Films that contain strontium: surface energy and minimum direct gap

For 20 films that contain strontium, the surface energy and minimum direct gap were calculated with r2SCAN, using the unnamed code. The values are given in the table below.

```
crystal           crystal structure    film  surface energy (J/m²)  minimum direct gap (eV)
SrZnO2(010)                    Pnma   6.6 Å                  1.082                      2.1
SrW2O6(010)                    C2/m  13.2 Å                  1.013                      1.8
BaSrO2(11-20)                  R-3m   5.7 Å                  1.216                      1.4
SrSnS3(010)                    Pnma   7.7 Å                  0.538                      1.7
SrN6(010)                      Fddd  11.5 Å                  0.396                      4.1
SrTiO3(100)                  I4/mcm   8.3 Å                  1.237                      2.8
SrO2(100)                      Cmcm  10.3 Å                  0.440                      3.0
SrAlGaSe4(100)               P4/nbm  15.3 Å                  0.261                      2.5
Sr3SiO(100)                    Pnma   3.5 Å                  0.720                      0.3
Sr2TiSnO6(100)                 I4/m  11.3 Å                  1.256                      3.3
Sr2ZrSnO6(100)               P4/mbm  11.6 Å                  1.297                      3.0
Sr2SnO4(110)                   Cmce  13.0 Å                  1.297                      3.0
SrBiClO2(100)                  Cmcm  11.4 Å                  0.969                      2.1
SrF2(110)                  fluorite   8.2 Å                  0.638                      6.4
Sr3Al2O6(101)                I4/mmm  11.0 Å                  1.038                      3.5
Sr2ZnAsP(110)                Cmc2_1  12.2 Å                  0.947                      1.0
Sr2HfSnO6(100)                 I4/m   5.8 Å                  1.226                      3.7
BaSrZn2S2O2(010)               Amm2   7.7 Å                  0.793                      2.5
SrMg2As2(10-11)               P-3m1  16.9 Å                  0.565                      2.1
SrCaTi2O6(100)                I-42m  10.8 Å                  1.098                      3.0
```

For the 14 crystals that contain oxygen, the mean surface energy is 1.049 J/m². For the remaining crystals it is 0.557 J/m². In this set of crystals, the surface energy shows no clear dependence on the minimum direct gap.